**Point defects in crystals that contain oxygen and their maximum atomic spin moment and maximum gap near the Fermi level**

This page gathers maximum atomic spin moment and maximum gap near the Fermi level for 13 point defects in crystals that contain oxygen. None of these numbers are measured. They come from PBEsol0 calculations run in the unnamed code. Structure relaxation was done beforehand, using PBEsol.

| crystal | crystal structure | defect | max. spin moment of an atom (μB) | max. gap near the Fermi level (eV) |
|---|---|---|---|---|
| SiGeN2O | P2_1 | B-doped, cell of 30 atoms | 0.37 | 4.079 |
| Zr2HfGeO8 | Pm | Nb-doped, cell of 24 atoms | 0.38 | 4.036 |
| ZrHfSiGeO8 | I-4 | Ta-doped, cell of 48 atoms | 0.45 | 3.978 |
| NaLiNb2O6 | R3 | Cl-doped, cell of 40 atoms | 0.22 | 3.386 |
| Li5TaO5 | C2/m | W-doped, cell of 66 atoms | 0.40 | 3.208 |
| Mg3MnO4 | C2/m | O vacancy (next to 5 Mg and 1 Mn), cell of 31 atoms | 4.20 | 3.167 |
| Ba4Ti2PtO10 | Cmce | H interstitial, cell of 35 atoms | 0.47 | 3.098 |
| ScFeO3 | R32 | Sc vacancy, cell of 39 atoms | 3.97 | 2.778 |
| SnSiO4 | P2 | Sn vacancy (site 1 of 2), cell of 35 atoms | 0.41 | 2.237 |
| ZnGa2O4 | spinel | Cu-doped, cell of 28 atoms | 0.64 | 2.146 |
| Zr2HfTiO8 | C222 | Zr vacancy, cell of 35 atoms | 0.92 | 1.928 |
| NiSb2O4 | P4_2/mbc | O vacancy (next to 2 Ni and 1 Sb), cell of 27 atoms | 1.70 | 1.637 |
| Li2FeCoO4 | R-3m | Cd-doped, cell of 32 atoms | 0.85 | 1.449 |

The largest maximum gap near the Fermi level in the table belongs to B-doped SiGeN2O (4.079 eV). The smallest maximum gap near the Fermi level belongs to Cd-doped Li2FeCoO4 (1.449 eV). If you compare pairs of crystals, the one with the larger maximum atomic spin moment mostly has the smaller maximum gap near the Fermi level. Not every pair follows this. For the O vacancy in Mg3MnO4 the maximum atomic spin moment is 4.20 μB and the maximum gap near the Fermi level is 3.167 eV. For Cu-doped ZnGa2O4 they are 0.64 μB and 2.146 eV. So the larger maximum atomic spin moment here comes with the larger maximum gap near the Fermi level. We see the same kind of exception with the Sc vacancy in ScFeO3 and Cd-doped Li2FeCoO4. With 3.97 μB, the Sc vacancy in ScFeO3 has a larger maximum atomic spin moment than Cd-doped Li2FeCoO4 at 0.85 μB, but the Sc vacancy in ScFeO3 has a maximum gap near the Fermi level of 2.778 eV, which is larger than the 1.449 eV found for Cd-doped Li2FeCoO4. The 3 crystals that contain germanium have a mean maximum gap near the Fermi level of 4.031 eV. For the others the mean is 2.503 eV.